Calculations with SCAN in VASP gave the minimum direct gaps of 8 crystals that contain niobium, which are collected in the table below. Before these calculations, the structures had been relaxed using HSE06. The mean atomic mass was determined from the chemical formula and not from the calculations.

| crystal | structure | minimum direct gap (eV) | mean atomic mass (u) |
|---|---|---|---|
| NbAlO4 | P2_12_12 | 3.1 | 30.65 |
| LiNbN2 | R-3m | 1.6 | 31.96 |
| Nb2MoO8 | Cmm2 | 2.2 | 37.25 |
| TaNb3Ga4O16 | C2 | 3.9 | 41.44 |
| NbTlF8 | Amm2 | 2.8 | 44.93 |
| NbCuN2 | R-3m | 0.9 | 46.12 |
| NbAgN2 | R-3m | 1.2 | 57.20 |
| NbAuN2 | R-3m | 0.3 | 79.47 |

The largest minimum direct gap in the table was that of TaNb3Ga4O16 (3.9 eV), and the smallest was that of NbAuN2 (0.3 eV). Crystals with a higher mean atomic mass tended to have a smaller minimum direct gap. One exception was TaNb3Ga4O16, whose mean atomic mass of 41.44 u was higher than the 31.96 u of LiNbN2, while its minimum direct gap, 3.9 eV, was larger than that of LiNbN2, 1.6 eV. Averaged over the 4 crystals that contain nitrogen, the minimum direct gap was 1.0 eV, and over the remaining ones 3.0 eV. The series NbCuN2 0.9 eV, NbAgN2 1.2 eV, NbAuN2 0.3 eV differed only in one element, taken from successive rows of the same group, yet the minimum direct gap went up at some steps and down at others.